Minimum direct gaps for a set of crystals that contain indium

Below are 7 crystals that contain indium with their minimum direct gaps, as calculated using VASP with r2SCAN. Before these calculations, all structures were relaxed using PBEsol. No calculation is behind the mean atomic mass. It is fixed by the formula.

| crystal | structure | mean atomic mass (u) | minimum direct gap (eV) |
|---|---|---|---|
| YSc2In2N5 | R-3m | 48 | 1.59 |
| AlIn2Cu3O6 | C2/m | 45 | 1.64 |
| GaInN2 | I-42d | 53 | 0.81 |
| Al2In5As5P2 | R3m | 76 | 0.73 |
| Al2Ga5InN8 | I-4m2 | 39 | 2.19 |
| Ga3In2Sb5 | Imm2 | 105 | 0.21 |
| GaIn3O6 | R3 | 51 | 2.11 |

Crystals with a larger minimum direct gap mostly have a lower mean atomic mass, though not in every case. Compare GaIn3O6 with YSc2In2N5. The minimum direct gap of GaIn3O6 is larger (2.11 eV against 1.59 eV), yet its mean atomic mass (51 u) is higher than that of YSc2In2N5 (48 u). At the top of the minimum direct gap range sits Al2Ga5InN8 with 2.19 eV. At the bottom is Ga3In2Sb5 with 0.21 eV.

Whether every crystal listed here can actually be made is not something these calculations establish. Some of them exist only on paper.